Values of effective hole mass and minimum direct gap in crystals that contain tin

Calculations with GLLB-SC in GPAW 26.7.0 supplied the effective hole mass and minimum direct gap of the 9 crystals that contain tin shown in the table. The calculations start from structures that had already been relaxed with PBE.

| crystal | structure | hole mass (mₑ) | minimum direct gap (eV) |
|---|---|---|---|
| SnSiO4 | P-42_1m | 1.94 | 3.94 |
| Hf3SnO8 | P4/mmm | 0.86 | 3.69 |
| HfSn3O8 | Pmmm | 1.72 | 3.46 |
| SnO2 | P4_2/mnm | 1.69 | 2.59 |
| SiSn3C4 | P-43m | 0.56 | 2.42 |
| BaAg2SnS4 | I222 | 0.51 | 2.02 |
| Si9Sn | I-4 | 0.23 | 1.65 |
| CsSnBr3 | cubic perovskite | 0.11 | 1.42 |
| Si4Ge5Sn | Cm | 0.12 | 0.86 |

In most pairs of crystals, the one whose minimum direct gap is larger also has the larger effective hole mass. One departure from the trend concerns Hf3SnO8 and HfSn3O8. The minimum direct gap is 3.69 eV for Hf3SnO8 and 3.46 eV for HfSn3O8, while the effective hole mass is 0.86 mₑ and 1.72 mₑ respectively, so the effective hole mass of Hf3SnO8 is smaller.